## Films that contain platinum and their calculated work function, density of states near the Fermi level and surface energy

The table below lists the work function, density of states near the Fermi level and surface energy of 8 films that contain platinum, all of which were calculated with PBEsol in Quantum ESPRESSO.

| crystal | crystal structure | film | work function (eV) | DOS within 0.2 eV of the Fermi level (states/eV per atom) | surface energy (J/m²) |
|---|---|---|---|---|---|
| BaPtAs(001) | P2_13 | 13.4 Å | 3.3 | 0.4 | 0.78 |
| La2AuPt(010) | Amm2 | 7.9 Å | 3.0 | 0.8 | 1.07 |
| PdPtSi2(100) | Pmn2_1 | 3.5 Å | 4.9 | 0.6 | 1.44 |
| AlCo2Pt(110) | Pmmm | 4.3 Å | 5.0 | 1.3 | 1.76 |
| TiPtSi2(010) | P2_1/m | 3.7 Å | 4.6 | 0.6 | 1.86 |
| CoNiPt2(110) | Pmmm | 4.3 Å | 5.4 | 1.5 | 2.09 |
| Cu2Pt(100) | I4/mmm | 4.1 Å | 5.1 | 0.7 | 2.16 |
| NiPtW(100) | Imm2 | 4.1 Å | 4.9 | 1.1 | 2.93 |

Of all the crystals listed, NiPtW(100) shows the highest surface energy (2.93 J/m²) and BaPtAs(001) the lowest (0.78 J/m²). On the whole, the surface energy is higher where the work function is larger, even if not every pair of crystals follows this pattern. An exception to the trend appears when CoNiPt2(110) is compared with NiPtW(100). The work function of CoNiPt2(110), 5.4 eV, is larger than that of NiPtW(100), 4.9 eV, and still its surface energy is lower, 2.09 J/m² against 2.93 J/m².